# Films that contain oxygen: mean nearest-neighbour distance and surface energy

The table lists mean nearest-neighbour distance and surface energy for 17 films that contain oxygen. All values were calculated with MACE-MPA-0+D3(BJ) in MACE.

```json
[
  {"crystal": "TaNO(010)", "crystal structure": "P2_1/c", "film": "5.1 Å", "mean nearest-neighbour distance (Å)": 1.9097, "surface energy (J/m²)": 3.184},
  {"crystal": "Li3AlGa2O6(010)", "crystal structure": "C2/m", "film": "8.6 Å", "mean nearest-neighbour distance (Å)": 1.9456, "surface energy (J/m²)": 1.981},
  {"crystal": "AlIn2Cu3O6(100)", "crystal structure": "C2/m", "film": "14.3 Å", "mean nearest-neighbour distance (Å)": 1.8906, "surface energy (J/m²)": 1.923},
  {"crystal": "Ca3MnO4(010)", "crystal structure": "C2/m", "film": "6.6 Å", "mean nearest-neighbour distance (Å)": 2.1785, "surface energy (J/m²)": 1.677},
  {"crystal": "Li2TaSbO6(11-20)", "crystal structure": "R-3", "film": "10.3 Å", "mean nearest-neighbour distance (Å)": 1.9343, "surface energy (J/m²)": 1.499},
  {"crystal": "Y2Si2O7(010)", "crystal structure": "P2_1/c", "film": "5.4 Å", "mean nearest-neighbour distance (Å)": 1.7429, "surface energy (J/m²)": 1.328},
  {"crystal": "ScAlCu2O4(010)", "crystal structure": "C2/m", "film": "6.1 Å", "mean nearest-neighbour distance (Å)": 1.8521, "surface energy (J/m²)": 1.246},
  {"crystal": "ZrHfO4(010)", "crystal structure": "Pmmn", "film": "3.6 Å", "mean nearest-neighbour distance (Å)": 2.0010, "surface energy (J/m²)": 1.173},
  {"crystal": "ZrO2(100)", "crystal structure": "P4_2/nmc", "film": "3.6 Å", "mean nearest-neighbour distance (Å)": 2.0158, "surface energy (J/m²)": 1.156},
  {"crystal": "TiO2(100)", "crystal structure": "P4_2/mnm", "film": "9.2 Å", "mean nearest-neighbour distance (Å)": 1.8575, "surface energy (J/m²)": 1.015},
  {"crystal": "La2O3(0001)", "crystal structure": "P-3m1", "film": "12.1 Å", "mean nearest-neighbour distance (Å)": 2.4210, "surface energy (J/m²)": 0.974},
  {"crystal": "In2Ag3BiO6(010)", "crystal structure": "C2/m", "film": "15.3 Å", "mean nearest-neighbour distance (Å)": 2.1240, "surface energy (J/m²)": 0.947},
  {"crystal": "ZnCdO2(010)", "crystal structure": "Pmc2_1", "film": "6.0 Å", "mean nearest-neighbour distance (Å)": 1.9938, "surface energy (J/m²)": 0.926},
  {"crystal": "TaNbO5(010)", "crystal structure": "P2_1/m", "film": "7.7 Å", "mean nearest-neighbour distance (Å)": 1.8823, "surface energy (J/m²)": 0.797},
  {"crystal": "LiNbO3(0001)", "crystal structure": "R-3", "film": "9.5 Å", "mean nearest-neighbour distance (Å)": 1.9333, "surface energy (J/m²)": 0.695},
  {"crystal": "NaNO2(010)", "crystal structure": "Imm2", "film": "13.5 Å", "mean nearest-neighbour distance (Å)": 1.5518, "surface energy (J/m²)": 0.558},
  {"crystal": "HfSiO4(110)", "crystal structure": "F-43m", "film": "5.8 Å", "mean nearest-neighbour distance (Å)": 1.6952, "surface energy (J/m²)": 0.494}
]
```

There is no clear link between surface energy and mean nearest-neighbour distance in these data. La2O3(0001) has the largest mean nearest-neighbour distance, at 2.4210 Å. NaNO2(010) has the smallest, at 1.5518 Å.